**Worked example: volume per atom and shear modulus of crystals of space group Immm**

Using SevenNet 0.13.0 at the SevenNet-l3i5+D3(BJ) level, we computed the volume per atom and shear modulus of 11 crystals of space group Immm. The table collects these results.

| crystal | volume per atom (Å³) | shear modulus (GPa) |
|---|---|---|
| Li9Bi2Sb | 17.370 | 17.8 |
| MgZn3F8 | 11.761 | 35.8 |
| Mg3ZnF8 | 11.288 | 46.2 |
| Mg4HgO5 | 10.642 | 67.4 |
| Mg4CdO5 | 10.241 | 88.9 |
| AlIn2N3 | 11.337 | 94.6 |
| Mg4ZnO5 | 9.445 | 98.8 |
| CaMg4O5 | 10.264 | 99.3 |
| SiGe2SnO8 | 9.822 | 111.7 |
| AlGa2N3 | 9.096 | 112.3 |
| Sc2AlN3 | 10.348 | 139.9 |

The shear modulus ranges from 17.8 GPa for Li9Bi2Sb to 139.9 GPa for Sc2AlN3. Crystals with a higher shear modulus mostly have a smaller volume per atom, although this is a tendency rather than a strict rule. Sc2AlN3 and Mg4ZnO5 go against this. The shear modulus is higher for Sc2AlN3 (139.9 GPa) than for Mg4ZnO5 (98.8 GPa), whereas the volume per atom of Sc2AlN3, 10.348 Å³, is larger than that of Mg4ZnO5, 9.445 Å³. AlIn2N3 and Mg4HgO5 likewise do not follow the pattern, because AlIn2N3 combines the higher shear modulus (94.6 GPa versus 67.4 GPa) with a volume per atom that is larger (11.337 Å³ versus 10.642 Å³). A clean trend appears in Mg4ZnO5 98.8 GPa, Mg4CdO5 88.9 GPa, Mg4HgO5 67.4 GPa: with each step down the group, the shear modulus falls. Split the table into the 3 crystals that contain aluminium and the rest. The mean shear modulus is 115.6 GPa in the first group and 70.7 GPa in the second.